Listed: maximum atomic spin moment and density of states near the Fermi level of 12 crystals of two elements, computed with PBE in SIESTA. Relaxation of the structures was done earlier, with PBEsol, a different method. Mean atomic masses are taken from the formulas, not from the calculations.

```
crystal   structure  max. spin moment of an atom (μB)  DOS within 0.2 eV of the Fermi level (states/eV per atom)  mean atomic mass (u)
VPt3     Cu3Au type                              1.44                                                        1.1                159.05
FePt           Imm2                              3.02                                                        0.7                125.46
CrSn2        P6_222                              2.82                                                        0.7                 96.47
Ni6Pt          C2/m                              0.68                                                        1.6                 78.18
Co2Rh         P-3m1                              1.67                                                        1.0                 73.59
Mn3Sn        I4/mmm                              3.03                                                        0.6                 70.88
Co3Mo    Cu3Au type                              0.25                                                        0.8                 68.19
Fe3Rh         Fm-3m                              2.84                                                        0.5                 67.61
Ni5Pd          C2/m                              0.68                                                        1.6                 66.65
Co3Cu2         C2/m                              1.61                                                        1.0                 60.78
FeCo           Imma                              2.64                                                        0.6                 57.39
Fe3Ni2       I4/mmm                              2.82                                                        1.4                 56.98
```

A larger maximum atomic spin moment mostly goes with a lower density of states near the Fermi level here. Against this trend, the density of states near the Fermi level of Fe3Ni2 (1.4 states/eV per atom) is higher than that of Co3Mo (0.8 states/eV per atom), even though the maximum atomic spin moment of Fe3Ni2 (2.82 μB) is larger than that of Co3Mo (0.25 μB). The 4 crystals that contain iron have a mean maximum atomic spin moment of 2.83 μB, the others a mean of 1.52 μB. At 3.03 μB, the maximum atomic spin moment of Mn3Sn is the largest in the table. The smallest is that of Co3Mo, at 0.25 μB. For Fe3Rh and Fe3Ni2, the maximum atomic spin moment is nearly identical (2.84 μB, 2.82 μB), while the density of states near the Fermi level is clearly different (0.5 states/eV per atom, 1.4 states/eV per atom).